**Crystals that contain lead: net spin moments per atom**

For 11 crystals that contain lead, the net spin moments per atom given below were calculated with PBE, using SIESTA. Before these calculations, the structures had been relaxed with PBEsol. The mean atomic mass given in the table derives from the formula alone.

```
crystal      structure  net moment per atom (μB)  mean atomic mass (u)
Ti2Sn2Pb3C3       P3m1                      0.26                  99.1
Y2MnCoPb2        P-4m2                      0.74                 117.7
TiMnSi2Pb2        C2/m                      0.57                  95.6
MnFePb2O6       P4/mmm                      0.65                  62.1
CaVPbO4           I4mm                      0.13                  51.7
HfRuPb2O6         I4mm                      0.20                  79.0
NbMnSi2Pb2        C2/m                      0.56                 103.1
Ru2SnPb3O9      P4/mmm                      0.25                  72.4
CaRuPbBiO6       F-43m                      0.30                  65.3
CrPb2           P6_222                      1.38                 155.5
Sr2RuPbO6       P4/mmm                      0.25                  58.0
```

Where the net spin moment per atom is larger, the mean atomic mass is mostly higher too. Contrary to this tendency, the mean atomic mass of MnFePb2O6 (62.1 u) is lower than that of Ti2Sn2Pb3C3 (99.1 u), even though the net spin moment per atom of MnFePb2O6 (0.65 μB) is larger than that of Ti2Sn2Pb3C3 (0.26 μB). The mean net spin moment per atom is 0.30 μB for the 6 crystals that contain oxygen and 0.70 μB for the rest.